Computed degree of spin polarisation near the Fermi level, density and mean nearest-neighbour distance for crystals that contain ruthenium

The table below gives the degree of spin polarisation near the Fermi level, density and mean nearest-neighbour distance for 9 crystals that contain ruthenium, all of them calculated with PBEsol in VASP.

```
crystal       structure  degree of spin polarisation (%)  density (g/cm³)  mean nearest-neighbour distance (Å)
Al5CoCuIrRu2         Pm                                1              8.4                                2.514
CoRu5             P-6m2                                2             12.1                                2.574
Co2RhRu            R-3m                               15             11.1                                2.541
Co2RhRu            P2/m                               26             10.7                                2.460
GdRu2Pb2         I4/mmm                               27             11.5                                2.790
NbRuBr2N2         P-6m2                               35              6.2                                2.193
AgPd2Ru         Heusler                               35             11.6                                2.697
HfRuPb2O6         Fm-3m                               77             10.2                                2.146
KLaRuSnO6         F-43m                               91              6.5                                2.138
```

I find the largest mean nearest-neighbour distance for GdRu2Pb2 (2.790 Å) and the smallest mean nearest-neighbour distance for KLaRuSnO6 (2.138 Å). Crystals with a higher density tend to have a larger mean nearest-neighbour distance as well, although the trend is not strict. This does not hold for CoRu5 and GdRu2Pb2. Although CoRu5 has the higher density (12.1 g/cm³ against 11.5 g/cm³), its mean nearest-neighbour distance (2.574 Å) is smaller than that of GdRu2Pb2 (2.790 Å).